The following 8 point defects in crystals that contain sulfur are shown with defect formation energy and gap between filled and empty levels. The calculations used LDA and were run in VASP 6.6.1.

| crystal | crystal structure | defect | defect formation energy (eV) | gap between filled and empty levels (eV) |
|---|---|---|---|---|
| Cd6Te2SeS3 | P3m1 | Se-on-Te antisite (site 1 of 2), cell of 36 atoms | -0.60 | 0.000 |
| SnPbSeS | – | Pb-on-Se antisite, sheet, cell of 36 atoms | 2.66 | 0.000 |
| ZrS2 | – | Zr vacancy, sheet, cell of 35 atoms | 7.17 | 0.989 |
| Pt3Se5S | – | Pt vacancy (next to 2 S and 4 Se), sheet, cell of 26 atoms | 3.04 | 0.331 |
| Ge4SN4O | Cm | Ge interstitial, cell of 31 atoms | 2.70 | 0.959 |
| ZnCd3S4 | P3m1 | Zn interstitial, −2.4% biaxial strain in the (0001) plane, cell of 33 atoms | 2.35 | 0.170 |
| Pb5SeS4 | R-3m | Li interstitial, cell of 31 atoms | -0.34 | 0.000 |
| ZnIn2S4 | – | In-on-Zn antisite, sheet, cell of 28 atoms | -0.37 | 0.000 |

- The Zr vacancy in ZrS2 has the highest defect formation energy in the table, 7.17 eV. The Se-on-Te antisite in Cd6Te2SeS3 has the lowest defect formation energy, -0.60 eV.
- Crystals with a higher defect formation energy mostly have a larger gap between filled and empty levels too.
- An exception is the Pb-on-Se antisite in SnPbSeS. It has a higher defect formation energy than the Zn interstitial in ZnCd3S4 (2.66 eV and 2.35 eV), yet a smaller gap between filled and empty levels (0.000 eV and 0.170 eV).

Each defect is neutral. Its energy assumes atoms are exchanged with the pure elements.